Bulk modulus, elastic constant C11 and entropy at 298 K of crystals of three elements: calculated values

Calculations with PBEsol in VASP 6.6.1 gave the bulk modulus, elastic constant C11 and entropy at 298 K for 18 crystals of three elements, which are tabulated below.

| crystal | structure | bulk modulus (GPa) | C11 (GPa) | entropy at 298 K (J/(K·mol of atoms)) |
|---|---|---|---|---|
| ZnSO4 | I-4 | 19.1 | 33.80 | 20.4 |
| KSnP | P6_3mc | 31.4 | 68.06 | 37.7 |
| Li2MgPb | Heusler | 32.6 | 41.26 | 32.8 |
| CaMg2Sb2 | P-3m1 | 42.7 | 82.72 | 35.9 |
| AgInTe2 | I-42d | 44.4 | 56.08 | 47.4 |
| RbCu4S3 | P4/mmm | 52.1 | 97.84 | 38.8 |
| AlCuTe2 | I-42d | 57.7 | 79.61 | 37.6 |
| SnPb2S3 | P-3m1 | 59.9 | 102.01 | 43.9 |
| MgCd3S4 | P-4m2 | 60.6 | 90.71 | 33.6 |
| In4AsP3 | I-42m | 63.6 | 90.21 | 34.2 |
| ZnSnP2 | I-42d | 72.9 | 108.10 | 29.9 |
| YCuAs2 | P4/nmm | 99.8 | 186.64 | 35.3 |
| HfGeTe | P4/nmm | 105.7 | 171.80 | 36.5 |
| LiTaO3 | R3c | 131.6 | 235.96 | 18.4 |
| ScNi2Sn | Heusler | 143.8 | 190.37 | 35.2 |
| InAlN2 | P3m1 | 162.2 | 264.01 | 16.9 |
| TaSiC2 | P3m1 | 207.9 | 377.51 | 17.0 |
| ZrTiN2 | P4/mmm | 276.7 | 496.55 | 17.8 |

Across the table, the bulk modulus and the elastic constant C11 mostly increased together. The tendency did not hold for In4AsP3 compared with RbCu4S3: with a higher bulk modulus (63.6 GPa against 52.1 GPa), In4AsP3 had a lower elastic constant C11, 90.21 GPa against 97.84 GPa. Among these crystals, the elastic constant C11 was highest for ZrTiN2, with 496.55 GPa, and lowest for ZnSO4, with 33.80 GPa.